### Shear modulus, longitudinal speed of sound and transverse speed of sound of crystals of space group Cc

Below, the table shows the shear modulus, longitudinal speed of sound and transverse speed of sound of 10 crystals of space group Cc, as we calculate them with PBE in VASP 6.6.1.

```
crystal  shear modulus (GPa)  longitudinal speed of sound (km/s)  transverse speed of sound (km/s)
LiPSe2                    14                               3.182                               1.9
BaSeS                     12                               3.370                               1.7
SnSiO4                    12                               3.655                               2.1
SnCO4                     24                               4.321                               2.4
AlAgSeS                   20                               4.372                               2.1
ZnSnAsP                   35                               4.649                               2.7
GaCuSeS                   32                               4.745                               2.6
HfGeN2O                   33                               4.892                               2.4
ZrSiN2O                   48                               7.402                               3.7
TiSiN2O                   46                               7.909                               4.1
```

Most crystals follow one pattern here: the higher the transverse speed of sound, the higher the shear modulus. SnSiO4 does not follow this trend. Its transverse speed of sound is higher than that of LiPSe2 (2.1 km/s against 1.9 km/s), but its shear modulus is lower (12 GPa against 14 GPa). The 3 crystals that contain nitrogen have a mean shear modulus of 42 GPa, while the others average 21 GPa.